Point defects in crystals that contain silicon: defect formation energy and maximum gap near the Fermi level

Using Quantum ESPRESSO with LDA, we calculated the defect formation energy and maximum gap near the Fermi level of 9 point defects in crystals that contain silicon. Here are the numbers.

```
crystal    crystal structure                                             defect  defect formation energy (eV)  max. gap near the Fermi level (eV)
SiO2                P4_32_12                  Si interstitial, cell of 25 atoms                         4.434                               2.290
Mg2SiGeN4                 Pc                Si-on-Ge antisite, cell of 32 atoms                        −2.520                               3.649
Si3As4                 P-43m                       Si vacancy, cell of 27 atoms                         1.108                               0.332
ZnSiN2                  P3m1                       Zn vacancy, cell of 35 atoms                         3.524                               1.160
SiGe5N8                  I-4  Si-on-Ge antisite (site 1 of 2), cell of 28 atoms                        −2.443                               2.500
Si5GeN8                   Pm          N vacancy (site 8 of 8), cell of 27 atoms                         5.958                               1.517
Si3N4                 P6_3/m          N vacancy (site 1 of 2), cell of 27 atoms                         3.736                               2.434
SiC                      R3m          C vacancy (site 1 of 5), cell of 39 atoms                         3.546                               0.727
Si2GeN4                   Pm          N vacancy (site 2 of 8), cell of 27 atoms                         4.797                               1.452
```

The maximum gap near the Fermi level does not follow the defect formation energy in any obvious way here. For the defect formation energy, the range runs from −2.520 eV for the Si-on-Ge antisite in Mg2SiGeN4 up to 5.958 eV for the N vacancy in Si5GeN8.